The maximum shift of a host atom, outward shift of the neighbours and defect formation energy of point defects in crystals that contain antimony

The table below lists the maximum shift of a host atom, outward shift of the neighbours and defect formation energy of 13 point defects in crystals that contain antimony, all of which were calculated with PBE in Quantum ESPRESSO.

| crystal | crystal structure | defect | max. shift of a host atom (Å) | mean outward shift of neighbours (Å) | defect formation energy (eV) |
|---|---|---|---|---|---|
| Al4SbPN2 | Pm | P-on-Sb antisite, cell of 32 atoms | 0.273 | -0.220 | -1.632 |
| Al2SbP | P-4m2 | Sb-on-P antisite, cell of 32 atoms | 0.223 | 0.223 | 0.751 |
| Ga3SbAsP | P3m1 | P-on-Ga antisite (next to 1 P and 3 Sb), cell of 24 atoms | 0.050 | 0.031 | 1.528 |
| Al3In2Sb4As | R3m | Sb-on-Al antisite (site 2 of 3), cell of 30 atoms | 0.275 | 0.258 | 1.569 |
| BaCd2Sb2 | P-3m1 | Cd vacancy, cell of 29 atoms | 0.109 | -0.039 | 1.650 |
| In5SbP4 | R3m | P vacancy (site 1 of 4), cell of 29 atoms | 0.376 | -0.256 | 2.314 |
| PbSbBrO2 | I4mm | Br vacancy, cell of 24 atoms | 0.104 | 0.025 | 2.409 |
| Nb2MnCoSb2 | R3m | Nb vacancy (10-fold site), cell of 23 atoms | 0.081 | -0.001 | 2.455 |
| Ga2SbAs | R3m | As vacancy, cell of 27 atoms | 2.485 | -0.649 | 2.493 |
| NbSbO5 | Cc | O vacancy (next to 1 Nb and 2 Sb), cell of 27 atoms | 0.415 | 0.106 | 2.702 |
| RuSb2 | Pnnm | Sb-on-Ru antisite, −2.4% biaxial strain in the (001) plane, cell of 24 atoms | 0.378 | 0.257 | 2.874 |
| AlSb | zinc blende | Sb vacancy, cell of 31 atoms | 0.297 | -0.297 | 3.730 |
| Cs2AgSbCl6 | Fm-3m | Cs vacancy, cell of 29 atoms | 0.131 | 0.054 | 4.007 |

Knowing the maximum shift of a host atom of a crystal in this table does not give a clear indication of its outward shift of the neighbours. All defects considered here are neutral, and their energies refer to atoms exchanged with the pure elements.